# A table of elastic constant C44, formation energy and shear modulus for crystals that contain tantalum

We start with a table of 13 crystals that contain tantalum. Its columns show the elastic constant C44, formation energy and shear modulus, each calculated with MACE 0.3.16 at the MACE-MPA-0 level.

| crystal | C44 (GPa) | formation energy (eV/atom) | shear modulus (GPa) |
|---|---|---|---|
| TaB2 (I4_1/amd) | 282.19 | −0.7149 | 255 |
| TaMoN2 (P6_3/mmc) | 141.02 | −0.6856 | 169 |
| Ta5Co11 (P4mm) | 106.56 | −0.1203 | 78 |
| Ta2N (P-31m) | 106.36 | −0.9071 | 106 |
| TaVC (P-3m1) | 83.34 | −0.5300 | 112 |
| TaW2CN2 (P3m1) | 82.04 | −0.3422 | 115 |
| ZrTi2TaN4 (P4mm) | 78.19 | −1.5421 | 111 |
| TaAl2Cu (I-4m2) | 71.21 | −0.1506 | 46 |
| TaNbO4 (P-42_1m) | 69.15 | −2.7013 | 74 |
| TaSiC2 (R3m) | 42.21 | 0.0480 | 55 |
| TaC (WC type) | 39.76 | −0.2690 | 89 |
| ZrTaGe2 (P4/mmm) | 31.24 | −0.3673 | 62 |
| TaGaGeC (P3m1) | 21.18 | 0.2019 | 21 |

In most cases, a crystal whose shear modulus is higher also has a higher elastic constant C44. Not every pair follows this. The elastic constant C44 of TaW2CN2 (82.04 GPa) is lower than that of Ta5Co11 (106.56 GPa), even though TaW2CN2 has a higher shear modulus, 115 GPa against 78 GPa. The highest shear modulus in this table is that of TaB2, 255 GPa, while the lowest is that of TaGaGeC, 21 GPa.